Crystals that contain gallium: mean nearest-neighbour distance and effective electron mass

Listed below are 8 crystals that contain gallium, each with its mean nearest-neighbour distance and effective electron mass, all calculated with revPBE as implemented in SIESTA.

| crystal | structure | mean nearest-neighbour distance (Å) | electron mass (mₑ) |
|---|---|---|---|
| Ga2InP3 | R3 | 2.4458 | 0.08 |
| ScGa3O6 | R3 | 1.9875 | 0.30 |
| Al2Ga2SnO8 | C2/m | 1.9102 | 0.31 |
| ScAlGaInO6 | Cm | 1.8993 | 0.33 |
| Al6GaP7 | R3m | 2.3969 | 0.35 |
| Sc2GaInO6 | Cm | 1.9832 | 0.39 |
| TaGaC2 | P6_3mc | 2.0402 | 0.60 |
| TaGaO4 | Cmc2_1 | 1.9165 | 0.74 |

Of the crystals listed, TaGaO4 has the largest effective electron mass, at 0.74 mₑ, and Ga2InP3 the smallest effective electron mass, at 0.08 mₑ. Comparing the effective electron mass with the mean nearest-neighbour distance across the table reveals no consistent pattern. A mean effective electron mass of 0.27 mₑ is found for the 3 crystals that contain indium, as against 0.46 mₑ for the rest of the table.

Calculations such as these do not indicate whether all of the crystals can be made. Certain of them exist solely on paper.